## Computed electron affinity and band gap of films with (11-20) faces

What you see in the table are the electron affinity and band gap of 16 films with (11-20) faces, calculated with PBE using Quantum ESPRESSO 7.5.

```
crystal,crystal structure,film,electron affinity (eV),band gap (eV)
Al2O3(11-20),R3m,6.1 Å,2.76,3.875
SnC(11-20),wurtzite,"3.6 Å, H-capped",1.78,3.668
Mg2BeCd2Te5(11-20),R3m,4.5 Å,3.29,2.466
RbLaO2(11-20),R-3m,3.8 Å,1.23,2.130
Cd3TeS2(11-20),P-3m1,4.0 Å,3.72,2.013
InAuTe2(11-20),R3m,4.6 Å,3.84,1.489
Al3GaSb4(11-20),R3m,4.4 Å,3.70,1.354
La2Se2S(11-20),P-6m2,4.6 Å,3.48,1.135
Al2In3Sb3As2(11-20),R3m,8.9 Å,3.87,0.970
GaInAsP(11-20),R3m,12.4 Å,4.12,0.941
CdSiSbN(11-20),P3m1,9.8 Å,4.05,0.676
CaMg2Bi2(11-20),–,"10 Å, Bi at the surface",3.48,0.637
GaCuO2(11-20),P6_3/mmc,7.6 Å,4.20,0.580
In4AsP2N(11-20),R3m,6.1 Å,4.44,0.544
AlB2SbP2(11-20),P3m1,7.2 Å,4.54,0.353
BP(11-20),wurtzite,4.8 Å,5.54,0.215
```

Of all the crystals here, BP(11-20) has the largest electron affinity, at 5.54 eV, and RbLaO2(11-20) has the smallest, at 1.23 eV. The electron affinity and the band gap mostly pull in opposite directions here. Where the electron affinity is larger, the band gap is usually smaller. InAuTe2(11-20) and CaMg2Bi2(11-20) go against the trend. InAuTe2(11-20) has the larger electron affinity of the two (3.84 eV versus 3.48 eV), but its band gap of 1.489 eV is larger than the 0.637 eV we get for CaMg2Bi2(11-20). Averaged over the 4 crystals that contain phosphorus, the electron affinity is 4.66 eV. Over the remaining crystals it is 3.28 eV.